**Minimum optical phonon frequency and lattice parameter a for crystals of space group P3m1 that contain antimony**

The table lists minimum optical phonon frequency and lattice parameter a for 13 crystals of space group P3m1 that contain antimony. I calculated all values with SevenNet-l3i5 in SevenNet 0.13.0.

<table>
<tr><th>crystal</th><th>min. optical phonon at Γ (cm⁻¹)</th><th>a (Å)</th></tr>
<tr><td>AlBSbAs</td><td>87.95</td><td>3.8924</td></tr>
<tr><td>Al2SbAs</td><td>65.36</td><td>4.2194</td></tr>
<tr><td>Al3SbAsP</td><td>58.35</td><td>4.0956</td></tr>
<tr><td>YbMg2BiSb</td><td>52.43</td><td>4.7264</td></tr>
<tr><td>Ga3SbAsP</td><td>51.13</td><td>4.0992</td></tr>
<tr><td>AlGa2Sb2As</td><td>42.53</td><td>4.2824</td></tr>
<tr><td>Al2InSb2As</td><td>39.79</td><td>4.4114</td></tr>
<tr><td>AgSbTeSe</td><td>38.62</td><td>4.2208</td></tr>
<tr><td>In3SbAsP</td><td>33.70</td><td>4.4172</td></tr>
<tr><td>In3SbAs2</td><td>31.93</td><td>4.4773</td></tr>
<tr><td>InCoAu2Sb</td><td>31.31</td><td>4.4018</td></tr>
<tr><td>GaIn2Sb3</td><td>27.65</td><td>4.6096</td></tr>
<tr><td>AlGa4InSb6</td><td>22.60</td><td>4.4383</td></tr>
</table>

Of all entries, AlBSbAs has the highest minimum optical phonon frequency (87.95 cm⁻¹) and AlGa4InSb6 the lowest (22.60 cm⁻¹). A larger lattice parameter a tends to go with a lower minimum optical phonon frequency, though not in every case. YbMg2BiSb and InCoAu2Sb go against this. YbMg2BiSb has the larger lattice parameter a (4.7264 Å against 4.4018 Å), yet its minimum optical phonon frequency is higher: 52.43 cm⁻¹ against 31.31 cm⁻¹. Mean minimum optical phonon frequency: 31.16 cm⁻¹ for the 6 crystals that contain indium, 56.62 cm⁻¹ for the rest.